The density of states near the Fermi level and change in volume per atom of 19 hafnium-doped crystals are shown below. They were computed with the unnamed plane-wave code at the PBEsol level.

| crystal | crystal structure | defect | DOS within 0.4 eV of the Fermi level (states/eV per atom) | change in volume (%) |
|---|---|---|---|---|
| BaMg2Zn2Si3 | P-4m2 | Hf-doped, cell of 32 atoms | 0.271 | -3.74 |
| ThCr2Si2 | I4/mmm | Hf-doped, cell of 25 atoms | 0.810 | -3.25 |
| YC2 | I4/mmm | Hf-doped, cell of 24 atoms | 0.255 | -3.03 |
| Ca3InO | Pm-3m | Hf-doped, cell of 35 atoms | 0.496 | -1.33 |
| YSi2 | I4_1/amd | Hf-doped, cell of 30 atoms | 0.420 | -1.23 |
| Zr5Al2C3 | R-3m | Hf-doped, cell of 30 atoms | 0.346 | -0.29 |
| ScZrGa2Ge2 | Amm2 | Hf-doped, cell of 36 atoms | 0.412 | -0.04 |
| ScNi2 | cubic Laves | Hf-doped, cell of 24 atoms | 0.773 | 0.05 |
| Ta5W4Mo | P4/mmm | Hf-doped, cell of 40 atoms | 0.776 | 0.36 |
| TaNbAl6 | Cmmm | Hf-doped, −0.75% biaxial strain in the (010) plane, cell of 32 atoms | 0.195 | 0.51 |
| TaCo2 | cubic Laves | Hf-doped, cell of 24 atoms | 1.365 | 0.80 |
| Ti5Si3 | P6_3/mcm | Hf-doped, cell of 48 atoms | 0.700 | 0.92 |
| Pd | fcc | Hf-doped, cell of 27 atoms | 1.429 | 1.04 |
| Ti3Pd5 | P4/mmm | Hf-doped, cell of 32 atoms | 0.736 | 1.04 |
| TiNbSi4 | F222 | Hf-doped, cell of 36 atoms | 0.269 | 1.06 |
| Ti3VSi4 | Pmmm | Hf-doped, cell of 32 atoms | 0.639 | 1.34 |
| ZrTiSi4 | Amm2 | Hf-doped, cell of 30 atoms | 0.272 | 1.35 |
| ZrTiH2 | Pmmm | Hf-doped, cell of 32 atoms | 0.598 | 1.36 |
| TiC | rock salt | Hf-doped, cell of 32 atoms | 0.159 | 1.60 |

The density of states near the Fermi level does not follow the change in volume per atom in any clear way here. Hf-doped Pd and Hf-doped TiNbSi4 show how the density of states near the Fermi level can differ at a similar change in volume per atom. The change in volume per atom is 1.04 % and 1.06 %. The density of states near the Fermi level is 1.429 states/eV per atom and 0.269 states/eV per atom. Averaged over the 7 crystals that contain titanium, the change in volume per atom is 1.24 %. Averaged over the others, it is -0.85 %.